### Films with (010) faces that contain phosphorus: electron affinity, band gap, ionisation energy and surface energy

Below are the calculated electron affinity, band gap, ionisation energy and surface energy of 6 films with (010) faces that contain phosphorus. All values were obtained with PBE in SIESTA 5.4.2.

| crystal | crystal structure | film | electron affinity (eV) | band gap (eV) | ionisation energy (eV) | surface energy (J/m²) |
|---|---|---|---|---|---|---|
| Al2B2PN3(010) | Cm | 5.4 Å | 3.0 | 1.860 | 4.9 | 1.109 |
| Ga4SbAs2P(010) | Cm | 8.2 Å | 3.8 | 1.081 | 4.9 | 0.531 |
| Al4SbAsP2(010) | Cm | 10.1 Å | 4.4 | 0.688 | 5.1 | 0.697 |
| Ga2In3As2P3(010) | Cm | 6.2 Å | 4.5 | 0.582 | 5.1 | 0.591 |
| Ga3AsP2(010) | Imm2 | 5.9 Å | 4.7 | 0.305 | 5.0 | 0.803 |
| Ga3Sb2P(010) | Imm2 | 12.7 Å | 4.1 | 0.300 | 4.4 | 0.469 |

Al2B2PN3(010) shows the largest band gap, 1.860 eV, while Ga3Sb2P(010) shows the smallest band gap, 0.300 eV. As a rule, though with exceptions, the crystals with a larger electron affinity have a smaller band gap. Ga2In3As2P3(010) and Ga3Sb2P(010) run against this tendency: Ga2In3As2P3(010) has the larger electron affinity (4.5 eV against 4.1 eV), yet its band gap is larger (0.582 eV against 0.300 eV).